For 6 crystals of space group P2_1/c, the table gives the formation energy and band gap, as calculated with rev-vdW-DF2 in Quantum ESPRESSO. Unlike the other columns, the mean atomic mass is not a result of the calculations but of the formula.

```
crystal	mean atomic mass (u)	formation energy (eV/atom)	band gap (eV)
ZnC2S4	31.1	0.00	0.0
PdPtS4	71.6	-0.39	0.3
GeS2	45.6	-0.40	1.9
PdPtSe4	102.9	-0.24	0.2
GeSnSe2	87.3	-0.35	0.7
PdPtTe4	135.3	-0.25	0.0
```

Of all entries, ZnC2S4 has the highest formation energy and GeS2 the lowest: 0.00 eV/atom and −0.40 eV/atom. Band gap and formation energy mostly run opposite: a larger band gap usually means a lower formation energy. Counterexample: PdPtSe4 and PdPtTe4. Band gap: 0.2 eV and 0.0 eV. Formation energy: −0.24 eV/atom and −0.25 eV/atom. So PdPtSe4 has the larger band gap and yet the higher formation energy. Down the group, the formation energy has no steady direction: PdPtS4 −0.39 eV/atom, PdPtSe4 −0.24 eV/atom, PdPtTe4 −0.25 eV/atom.